**Defect formation energy and maximum shift of a host atom of point defects in crystals that contain nickel**

What follows is a table of defect formation energy and maximum shift of a host atom for 10 point defects in crystals that contain nickel, computed with SevenNet-l3i5 in SevenNet 0.13.0.

```
crystal,crystal structure,defect,defect formation energy (eV),max. shift of a host atom (Å)
NiCu2,I4/mmm,"Ni-on-Cu antisite, cell of 27 atoms",0.158,0.01
Ni2Cu7,P-31m,"Ni vacancy, cell of 26 atoms",1.022,0.03
TiCoNiSi6,P3m1,"Co-on-Ni antisite, cell of 36 atoms",-0.148,0.03
Ni2Si,antifluorite,"Si interstitial, cell of 25 atoms",1.132,0.05
CoNi2Si6,Immm,"Ni vacancy, cell of 35 atoms",1.377,0.15
Co3NiSi3Ge,R3,"Si vacancy, cell of 31 atoms",1.027,0.16
VCoNiSi3,R3m,"V vacancy (4-fold site), cell of 35 atoms",1.332,0.20
Ni,I4/mmm,"Ni interstitial, +1.5% biaxial strain in the (001) plane, cell of 28 atoms",4.570,0.34
Ni2B,I4/mcm,"B-on-Ni antisite, cell of 24 atoms",0.918,0.34
Hf3Ni2Si3,Cmcm,"Hf interstitial, cell of 49 atoms",3.089,2.59
```

As a rough guide, the crystals whose maximum shift of a host atom is larger are mostly also the ones whose defect formation energy is higher. An example that does not fit is the B-on-Ni antisite in Ni2B, whose maximum shift of a host atom of 0.34 Å is larger than the 0.15 Å of the Ni vacancy in CoNi2Si6, while its defect formation energy, at 0.918 eV, is lower than the 1.377 eV of the Ni vacancy in CoNi2Si6. The defect formation energy ranges from −0.148 eV for the Co-on-Ni antisite in TiCoNiSi6 up to 4.570 eV for the Ni interstitial in Ni.

We treat the defects as neutral, and the energies assume atoms are exchanged with the pure elements.